### Crystals of four elements and their calculated density, volume per atom, effective electron mass and effective hole mass

For 11 crystals of four elements, the density, volume per atom, effective electron mass and effective hole mass given below were calculated at the PBE level using GPAW.

| crystal | density (g/cm³) | volume per atom (Å³) | electron mass (mₑ) | hole mass (mₑ) |
|---|---|---|---|---|
| CsRb3Ga4S8 (C2) | 3.1 | 31.19 | 0.33 | 3.6 |
| CaZnCd2O4 (P-42m) | 5.2 | 15.79 | 0.22 | 0.9 |
| ZnGaS2Cl (P2/m) | 3.7 | 21.28 | 0.19 | 0.9 |
| Mg2BeSeS2 (P3m1) | 2.6 | 21.29 | 0.26 | 0.6 |
| Sr3Ti2PbO9 (P4/mmm) | 5.9 | 13.37 | 0.31 | 0.6 |
| AlInCO (P6_3mc) | 5.6 | 12.63 | 0.19 | 0.5 |
| ScAlIn2N4 (P2/m) | 6.5 | 11.50 | 0.15 | 0.5 |
| Li4SiGeTe6 (Cm) | 4.0 | 30.80 | 0.53 | 0.4 |
| MgCd2SeS2 (Imm2) | 4.2 | 26.13 | 0.16 | 0.4 |
| B8Bi3SbAs4 (I-4m2) | 7.0 | 16.87 | 0.29 | 0.2 |
| ZnCd3Te2S2 (Cmm2) | 5.2 | 28.97 | 0.08 | 0.2 |

As a rule, though not without exception, the crystals with a higher density show a smaller volume per atom. Li4SiGeTe6 and Mg2BeSeS2 run against this tendency. The density of Li4SiGeTe6 is higher (4.0 g/cm³ against 2.6 g/cm³), yet its volume per atom is larger (30.80 Å³ against 21.29 Å³). In comparison with Mg2BeSeS2, the crystal Li4SiGeTe6 has more volume per atom yet a higher density. The reason is the mean atomic mass: 74.51 u for Li4SiGeTe6 and 33.45 u for Mg2BeSeS2. Of the crystals listed, 5 contain sulfur. Their mean density is 3.8 g/cm³, while that of the others is 5.7 g/cm³. The highest density in the table belongs to B8Bi3SbAs4 (7.0 g/cm³). The lowest belongs to Mg2BeSeS2 (2.6 g/cm³).

It should be borne in mind that such calculations do not show whether every crystal listed can be synthesised. Some are known only as computed structures.